Calculated effective electron mass and lattice parameter c for crystals of space group P-3m1 that contain iodine

This table lists the effective electron mass and lattice parameter c of 8 crystals of space group P-3m1 that contain iodine, as calculated with PBE in CP2K 2026.2.

```
crystal     electron mass (mₑ)  c (Å)
Cs2TlPb3I9               0.173  11.11
Cs2NaPb3I9               0.172  11.10
Cs2LiPb3I9               0.175  11.10
Y3C2I                    0.310  10.45
Na3ICl2                  0.367  10.34
Lu3C2I                   0.275  10.18
KTlI2                    0.383   8.63
Sr2H3I                   0.536   7.72
```

As a rule, a larger lattice parameter c goes with a smaller effective electron mass in this table, though not in every case. Against the tendency, Cs2TlPb3I9 has a larger lattice parameter c than Cs2NaPb3I9 (11.11 Å against 11.10 Å) and still an effective electron mass that is larger, 0.173 mₑ against 0.172 mₑ. With 0.536 mₑ, Sr2H3I has the largest effective electron mass listed, while Cs2NaPb3I9 has the smallest at 0.172 mₑ.